Calculations with PET-MAD-S 1.6 in UPET 0.3.1 give the Poisson's ratio, shear modulus and longitudinal speed of sound of 11 crystals of space group Cm that contain selenium, collected in the table below.

| crystal | Poisson's ratio | shear modulus (GPa) | longitudinal speed of sound (km/s) |
|---|---|---|---|
| Al4Cd2Se5S3 | 0.325 | 30.6 | 5.1 |
| Zn2Cd3Se2S3 | 0.342 | 21.2 | 4.2 |
| Cd6TeSeS4 | 0.296 | 29.8 | 4.0 |
| Zn3HgTeSe3 | 0.320 | 21.5 | 3.6 |
| Cd2HgSeS2 | 0.381 | 14.1 | 3.5 |
| Zn3Cd2PbSe6 | 0.320 | 17.6 | 3.4 |
| Cd5HgTeSe5 | 0.356 | 14.4 | 3.3 |
| MgCdSn3Se5 | 0.393 | 9.8 | 3.1 |
| Hg4Se3S | 0.371 | 13.6 | 2.9 |
| Cd2PbTe2Se | 0.331 | 11.8 | 2.7 |
| Ge2Pb2TeSe3 | 0.308 | 9.9 | 2.4 |

By and large, the higher the longitudinal speed of sound, the higher the shear modulus. MgCdSn3Se5 and Cd2PbTe2Se go against this tendency. MgCdSn3Se5 has the higher longitudinal speed of sound (3.1 km/s against 2.7 km/s), yet its shear modulus is lower than that of Cd2PbTe2Se: 9.8 GPa compared with 11.8 GPa. Looking at longitudinal speed of sound alone, Al4Cd2Se5S3 leads with 5.1 km/s, and Ge2Pb2TeSe3 trails with 2.4 km/s. The 3 crystals that contain lead have a mean longitudinal speed of sound of 2.8 km/s, the others one of 3.7 km/s.